Data on Young's modulus, bulk modulus, mean nearest-neighbour distance and density for crystals that contain zinc

The table lists Young's modulus, bulk modulus, mean nearest-neighbour distance and density for 11 crystals that contain zinc, calculated with PET-OMat-S in UPET 0.3.1.

| crystal | structure | Young's modulus (GPa) | bulk modulus (GPa) | mean nearest-neighbour distance (Å) | density (g/cm³) |
|---|---|---|---|---|---|
| ZnIr3N | Pm-3m | 173.32 | 238.06 | 2.21 | 16.032 |
| ZnCr4CoO8 | F-43m | 210.14 | 170.63 | 2.01 | 5.006 |
| Zn2Fe3RuGe2 | I4mm | 118.91 | 127.46 | 2.49 | 8.880 |
| Ba2ZnTeO6 | Fm-3m | 128.11 | 112.93 | 2.18 | 6.636 |
| Zn2CdNiO4 | Amm2 | 56.51 | 103.09 | 2.01 | 5.433 |
| LiZn3Ag4 | Im-3m | 58.38 | 76.79 | 2.75 | 8.236 |
| Zn3SeS2 | I-4m2 | 80.71 | 63.93 | 2.39 | 4.408 |
| MgZnCd2TeS3 | P1 | 51.20 | 50.30 | 2.48 | 4.289 |
| Zn2Cd2Hg2Se3S3 | Pm | 48.98 | 50.04 | 2.52 | 5.768 |
| Sr2ZnAsP | Cmc2_1 | 66.54 | 43.71 | 2.74 | 4.307 |
| Na12Zn2SeS7 | P3m1 | 35.05 | 29.88 | 2.63 | 2.400 |

A larger mean nearest-neighbour distance mostly goes with a lower bulk modulus in this set. Against the trend, LiZn3Ag4, although its mean nearest-neighbour distance (2.75 Å) is larger than that of Zn2Cd2Hg2Se3S3 (2.52 Å), has a bulk modulus of 76.79 GPa, which is higher than the 50.04 GPa of Zn2Cd2Hg2Se3S3. ZnIr3N and Zn2CdNiO4 also depart from the tendency. ZnIr3N has the larger mean nearest-neighbour distance (2.21 Å vs. 2.01 Å) but the higher bulk modulus (238.06 GPa vs. 103.09 GPa).